The 12 crystals that contain boron in the table below are compared by their density and volume per atom, which were computed with CP2K at the PBE+D4 level.

```
crystal  structure  density (g/cm³)  volume per atom (Å³)
AlBP2        P-6m2            2.158                19.189
AlB3P4        Pmm2            2.247                16.937
AlBP2         Amm2            2.255                18.361
GaBPN        P-6m2            3.583                14.542
AlBAs2       P-6m2            3.652                21.328
AlBAs2        Amm2            3.860                20.183
AlB3As4       Pmm2            3.883                19.197
B4SbP3       P-43m            4.175                12.822
GaBAsN       P-6m2            4.534                15.518
InBPN         P3m1            5.122                13.829
B4Sb3P       P-43m            5.678                16.067
InBSb2       P-4m2            5.919                25.889
```

The two ends of the range of volume per atom are InBSb2, with the largest volume per atom of 25.889 Å³, and B4SbP3, with the smallest volume per atom of 12.822 Å³. For these crystals, the volume per atom and the density vary without any clear connection to each other. In general, density equals the mean atomic mass over the volume per atom. Using u for the mass and Å³ for the volume, the quotient has to be multiplied by 1.6605 to give g/cm³. A mean volume per atom of 15.964 Å³ is found for the 7 crystals that contain phosphorus, against 20.423 Å³ for all the others.